Calculated mean nearest-neighbour distance, density and effective electron mass of crystals that contain bismuth

Using SIESTA at the PBEsol+D3(BJ) level, we have calculated the mean nearest-neighbour distance, density and effective electron mass of 7 crystals that contain bismuth. The results are collected in the table below.

```
crystal,mean nearest-neighbour distance (Å),density (g/cm³),electron mass (mₑ)
BiSbO4 (C2/c),2.0361,8.539,0.713
KLiBi2O6 (R3),2.1555,6.788,0.686
Cs2CuBiF6 (Fm-3m),2.3647,6.158,0.925
Ca8Bi4SO (Cmmm),2.6649,5.301,0.204
LiBiBr2Cl2 (Cmmm),2.6456,4.498,0.556
Cs2LiBiCl6 (P4/mmm),2.7816,3.909,0.211
Rb2LiBiCl6 (P4/mmm),2.7495,3.419,0.202
```

The density and the mean nearest-neighbour distance broadly move in opposite directions: where the former is higher, the latter is usually smaller. Ca8Bi4SO and LiBiBr2Cl2 run counter to this tendency. The density of Ca8Bi4SO (5.301 g/cm³) exceeds that of LiBiBr2Cl2 (4.498 g/cm³), whereas the mean nearest-neighbour distance of Ca8Bi4SO (2.6649 Å) is larger than that of LiBiBr2Cl2 (2.6456 Å). Values of the density range from 3.419 g/cm³ for Rb2LiBiCl6 to 8.539 g/cm³ for BiSbO4. The 3 crystals that contain chlorine have a mean density of 3.942 g/cm³, compared with 6.697 g/cm³ for the remainder.